### Poisson's ratio, volume per atom, transverse speed of sound and Young's modulus across a set of crystals of space group Imm2 that contain silicon

Below are the Poisson's ratio, volume per atom, transverse speed of sound and Young's modulus of 6 crystals of space group Imm2 that contain silicon. All values were calculated with PET-OMat-S using UPET 0.3.1.

<table>
<tr><th>crystal</th><th>Poisson's ratio</th><th>volume per atom (Å³)</th><th>transverse speed of sound (km/s)</th><th>Young's modulus (GPa)</th></tr>
<tr><td>Mg6SiGeSn</td><td>0.1926</td><td>23.18</td><td>3.350</td><td>77.8</td></tr>
<tr><td>CoNiRuSi6</td><td>0.3780</td><td>13.82</td><td>2.897</td><td>118.2</td></tr>
<tr><td>CoNiPtSi6</td><td>0.3803</td><td>14.03</td><td>2.591</td><td>118.4</td></tr>
<tr><td>CoNi3RuSi10</td><td>0.3675</td><td>13.55</td><td>2.997</td><td>123.8</td></tr>
<tr><td>LaCeAl2Si2</td><td>0.2241</td><td>22.20</td><td>3.265</td><td>126.6</td></tr>
<tr><td>Si2GeSnC2</td><td>0.2263</td><td>15.41</td><td>3.569</td><td>151.4</td></tr>
</table>

Where the Poisson's ratio is higher, the transverse speed of sound is usually lower. A case that breaks the pattern is Si2GeSnC2 next to Mg6SiGeSn. Its Poisson's ratio is higher, 0.2263 compared with 0.1926, and still its transverse speed of sound is higher, 3.569 km/s compared with 3.350 km/s. The 3 crystals that contain nickel have a mean Poisson's ratio of 0.3753, compared with 0.2143 for the rest. At the top end of the Poisson's ratio column is CoNiPtSi6 (0.3803), and at the bottom end is Mg6SiGeSn (0.1926).